The following table contains density of states near the Fermi level, maximum shift of a host atom and defect formation energy for 8 point defects in crystals that contain germanium. The values were calculated with GPAW at the PBEsol level.

| crystal | crystal structure | defect | DOS within 0.4 eV of the Fermi level (states/eV per atom) | max. shift of a host atom (Å) | defect formation energy (eV) |
|---|---|---|---|---|---|
| Si2GeC | P3m1 | Cu interstitial, cell of 33 atoms | 0.17 | 0.67 | 1.67 |
| Ge3Sn | Cm | Ge vacancy (site 8 of 9), cell of 23 atoms | 0.26 | 0.57 | 2.02 |
| Ge | I4_1/amd | O interstitial, +0.5% biaxial strain in the (001) plane, cell of 33 atoms | 0.03 | 0.43 | -1.31 |
| Si3GeC2 | C222 | C vacancy (site 2 of 3), cell of 23 atoms | 0.11 | 0.37 | 0.40 |
| TiSiGe | F222 | Ti vacancy (next to 6 Ge and 4 Si), cell of 35 atoms | 0.43 | 0.12 | 3.72 |
| NbWSi3Ge | Amm2 | Ge-on-W antisite, cell of 36 atoms | 0.33 | 0.11 | 3.82 |
| Si2Ge3Sn | P3m1 | Si-on-Ge antisite (next to 4 Si), cell of 24 atoms | 0.10 | 0.04 | 0.04 |
| Si3Ge4Pb | P-4m2 | Si-on-Ge antisite (next to 2 Pb and 2 Si), cell of 32 atoms | 0.11 | 0.04 | 0.11 |

The density of states near the Fermi level is mostly higher where the defect formation energy is higher. This tendency is not followed by the Ge-on-W antisite in NbWSi3Ge and the Ti vacancy in TiSiGe. Although the Ge-on-W antisite in NbWSi3Ge has the higher defect formation energy (3.82 eV against 3.72 eV), its density of states near the Fermi level is lower (0.33 states/eV per atom against 0.43 states/eV per atom). The density of states near the Fermi level ranges from 0.03 states/eV per atom for the O interstitial in Ge to 0.43 states/eV per atom for the Ti vacancy in TiSiGe. For the defect energies, neutral defects and exchange of atoms with the pure elements are assumed.